## Calculated Poisson's ratio, elastic constant C11 and elastic constant C12 of crystals of three elements

For each of 12 crystals of three elements, the table gives Poisson's ratio, elastic constant C11 and elastic constant C12. Values are results of SevenNet-0+D3(BJ) calculations carried out with SevenNet 0.13.0.

| crystal | structure | Poisson's ratio | C11 (GPa) | C12 (GPa) |
|---|---|---|---|---|
| HfPdGe | half-Heusler | 0.438 | 157.8 | 133.56 |
| Li3PSe4 | I-42m | 0.421 | 36.5 | 24.16 |
| MnCdSe2 | R3m | 0.405 | 67.8 | 45.99 |
| ScInO3 | R3m | 0.353 | 262.5 | 177.16 |
| CsRbS | P4/nmm | 0.344 | 19.6 | 13.75 |
| Sn3Se5S | P3m1 | 0.343 | 87.8 | 38.80 |
| TiSnS4 | P3m1 | 0.304 | 117.8 | 42.72 |
| K2NiO2 | I4/mmm | 0.300 | 40.9 | 16.54 |
| Ga2SeS | P-6m2 | 0.288 | 73.9 | 29.18 |
| MgGeO3 | R32 | 0.277 | 301.6 | 133.53 |
| Lu4Ti3O12 | R-3 | 0.267 | 347.9 | 171.29 |
| BaLiF3 | cubic perovskite | 0.260 | 119.0 | 41.80 |

A higher elastic constant C11 mostly goes with a higher elastic constant C12 in this set. A counterexample is Sn3Se5S against MnCdSe2: its elastic constant C11 is higher (87.8 GPa against 67.8 GPa), but its elastic constant C12 of 38.80 GPa is lower than the 45.99 GPa of MnCdSe2. Of the crystals listed, Lu4Ti3O12 has the highest elastic constant C11, at 347.9 GPa, and CsRbS the lowest, at 19.6 GPa. Averaged over the 4 crystals that contain oxygen, the elastic constant C11 is 238.2 GPa, against 85.0 GPa for the remaining crystals.